**Summary of energy above the bulk and density of states near the Fermi level for sheets that contain tin**

This memo covers 8 sheets that contain tin. Their energy above the bulk and density of states near the Fermi level were calculated with SIESTA 5.4.2 using LDA, and the results are tabulated below.

<table>
<tr><th>crystal</th><th>form</th><th>energy above the bulk (J/m²)</th><th>DOS within 0.2 eV of the Fermi level (states/eV per atom)</th></tr>
<tr><td>SnO</td><td>5 layers</td><td>0.579</td><td>0.0</td></tr>
<tr><td>Hf3SnSe8</td><td>single layer</td><td>0.292</td><td>0.1</td></tr>
<tr><td>HfSnSe2S2</td><td>2 layers</td><td>0.256</td><td>0.2</td></tr>
<tr><td>Sn2TeSeS2</td><td>single layer</td><td>0.310</td><td>0.2</td></tr>
<tr><td>CuSn3O4</td><td>2 layers</td><td>0.429</td><td>0.2</td></tr>
<tr><td>TiSnSe3S</td><td>3 layers</td><td>0.267</td><td>0.3</td></tr>
<tr><td>MnSnH3</td><td>single layer</td><td>0.343</td><td>0.3</td></tr>
<tr><td>TaSnSe4</td><td>single layer</td><td>0.353</td><td>0.4</td></tr>
</table>

The density of states near the Fermi level and the energy above the bulk do not appear to be related in any consistent way here. For density of states near the Fermi level, the extremes are TaSnSe4 at 0.4 states/eV per atom and SnO at 0.0 states/eV per atom, the former being the highest and the latter the lowest in the table.